Crystals that contain oxygen compared by band gaps

This table covers 13 crystals that contain oxygen. Its columns hold the band gaps, which we obtain from LDA (VWN) calculations in FLEUR. rev-vdW-DF2 supplies the relaxed structures on which these calculations rest. We obtain the mean atomic mass from the formula alone, not from the calculations.

| crystal | band gap (eV) | mean atomic mass (u) |
|---|---|---|
| Ca2SO (P-4m2) | 2.24 | 32.1 |
| PbO (Pmn2_1) | 1.64 | 111.6 |
| SnO (Cmc2_1) | 1.27 | 67.4 |
| MgZn2SnO4 (Cm) | 0.89 | 42.2 |
| Sr2Pb2SO3 (Fmm2) | 0.58 | 83.7 |
| CdSnO2 (P2_1/m) | 0.55 | 65.8 |
| Bi2Te2O (C2/m) | 0.23 | 137.8 |
| NiO (P4/nmm) | 0.00 | 37.3 |
| V2Ge2O5 (P-3m1) | 0.00 | 36.3 |
| Sn6O (P-31m) | 0.00 | 104.0 |
| WGeO4 (P4/mmm) | 0.00 | 53.4 |
| CuGe2SnO5 (P3m1) | 0.00 | 45.3 |
| WSeO (P-6m2) | 0.00 | 92.9 |

Knowing the mean atomic mass of a crystal in this table tells us little about its band gap. The 3 crystals that contain germanium have a mean band gap of 0.00 eV, while the others average 0.74 eV.